Table: ionisation energy, electron affinity and band gap of films with (001) faces that contain oxygen

We ran PBEsol calculations in GPAW for 16 films with (001) faces that contain oxygen. The table gives the resulting ionisation energy, electron affinity and band gap for each of them. The structures used here come from an earlier relaxation with PBE.

```
crystal        crystal structure                     film  ionisation energy (eV)  electron affinity (eV)  band gap (eV)
TiGe2O6(001)                  C2                   17.6 Å                   8.162                     4.3          3.888
SiO2(001)                 rutile                    5.4 Å                   7.588                     3.3          4.247
WPbO4(001)                I4_1/a                    6.1 Å                   7.374                     3.9          3.518
ZrO2(001)                 P2_1/c                   10.6 Å                   7.197                     3.5          3.693
HfO2(001)                 P2_1/c                   13.2 Å                   7.118                     3.4          3.736
GeO2(001)               P4_2/mnm                    7.3 Å                   6.902                     6.6          0.274
ZrTiO4(001)                    –    8 Å, O at the surface                   6.263                     3.8          2.450
MgSiO3(001)                 C2/c                    9.9 Å                   6.187                     3.4          2.825
MgTi2O5(001)                Cmcm                   10.1 Å                   6.176                     3.9          2.230
Ge3SeO5(001)                   –  11 Å, Se at the surface                   6.014                     4.7          1.264
ZrGeSO3(001)                   –   11 Å, S at the surface                   5.996                     5.0          0.975
ZrGeSeO3(001)                  –  11 Å, Se at the surface                   4.776                     4.6          0.192
SrCuO2(001)                 Cmcm                    4.0 Å                   4.287                     3.9          0.365
Ba2PbO4(001)              I4/mmm                   20.1 Å                   4.061                     2.9          1.210
Ba2SnO4(001)              I4/mmm                   13.4 Å                   3.738                     1.4          2.307
Ba2TiO4(001)              I4/mmm                    6.7 Å                   3.361                     1.5          1.851
```

Looking at the ionisation energy column, the values range from 3.361 eV for Ba2TiO4(001) up to 8.162 eV for TiGe2O6(001). Crystals with a higher ionisation energy mostly have a larger band gap as well.

An exception: GeO2(001) has an ionisation energy of 6.902 eV and Ba2SnO4(001) one of 3.738 eV, so the ionisation energy of GeO2(001) is higher. Even so, the band gap of GeO2(001) (0.274 eV) is smaller than that of Ba2SnO4(001) (2.307 eV). If you take only the 3 crystals that contain barium, the mean ionisation energy is 3.720 eV, compared with 6.465 eV for the rest.